Crystals of space group Cmmm: density, mean nearest-neighbour distance and formation energy

Here are 12 crystals of space group Cmmm together with their density, mean nearest-neighbour distance and formation energy. These values are calculated, not measured: the method is PBE, and the program is VASP. The mean atomic mass listed here follows from the formula and does not depend on the calculations.

```
crystal    density (g/cm³)  mean nearest-neighbour distance (Å)  mean atomic mass (u)  formation energy (eV/atom)
Al7Co                  3.4                                2.604                  31.0                      -0.114
Sc7InN8                4.8                                2.243                  33.8                      -1.620
HfVSi2                 7.8                                2.551                  71.4                      -0.311
AgMo                  10.3                                2.663                 101.9                       0.503
WSiGe                 10.8                                2.651                  94.9                      -0.098
TiVGe2                 6.6                                2.568                  61.0                      -0.266
IrRuMo2O8              7.7                                1.973                  51.1                      -1.422
TiTa5C6               12.8                                2.209                  85.4                      -0.714
SiTeO4                 5.4                                1.881                  36.6                      -1.483
NbWSi2Ge2              8.8                                2.685                  79.7                      -0.235
Li7Sn2                 3.0                                2.740                  31.8                      -0.384
La3TaO7                6.9                                2.174                  64.5                      -3.382
```

As a rule, mean nearest-neighbour distance and formation energy move together in this table. A larger mean nearest-neighbour distance tends to come with a higher formation energy, though not in every case. A departure from this is found for Li7Sn2 and Al7Co. Although the mean nearest-neighbour distance of Li7Sn2 is larger (2.740 Å versus 2.604 Å), its formation energy is lower (-0.384 eV/atom versus -0.114 eV/atom). The same kind of exception turns up again for Sc7InN8 and IrRuMo2O8. Here Sc7InN8 has the larger mean nearest-neighbour distance, 2.243 Å against 1.973 Å for IrRuMo2O8, yet its formation energy of -1.620 eV/atom is lower than the -1.422 eV/atom found for IrRuMo2O8.